# Crystals of space group I-4m2 compared by minimum direct gaps

We calculated the minimum direct gaps of 9 crystals of space group I-4m2 with G0W0@PBE, using VASP, and collect the values below. The crystal structures had been relaxed with PBEsol before these calculations. The mean atomic mass is not a result of the calculations. It follows directly from the formula.

| crystal | mean atomic mass (u) | minimum direct gap (eV) |
|---|---|---|
| SiGeO4 | 27.45 | 6.598 |
| ZrSiO4 | 30.55 | 5.451 |
| ZrBN2Cl | 33.10 | 4.118 |
| Al3AsP2 | 36.30 | 2.585 |
| Al2InAsP2 | 50.94 | 2.463 |
| RbMg2AsSe | 57.59 | 1.536 |
| Si2Sn | 58.29 | 0.721 |
| Ga3As2P | 65.00 | 1.747 |
| GaIn2P3 | 65.38 | 1.500 |

In most pairs of crystals, the one with the higher mean atomic mass has the smaller minimum direct gap. An exception appears between Ga3As2P (mean atomic mass 65.00 u, minimum direct gap 1.747 eV) and RbMg2AsSe (mean atomic mass 57.59 u, minimum direct gap 1.536 eV). The mean atomic mass is higher for Ga3As2P, but its minimum direct gap is larger.

Of all entries, SiGeO4 has the largest minimum direct gap, 6.598 eV, and Si2Sn the smallest, 0.721 eV. Among the 3 crystals that contain silicon, the minimum direct gap averages 4.257 eV. Outside this group the average is 2.325 eV.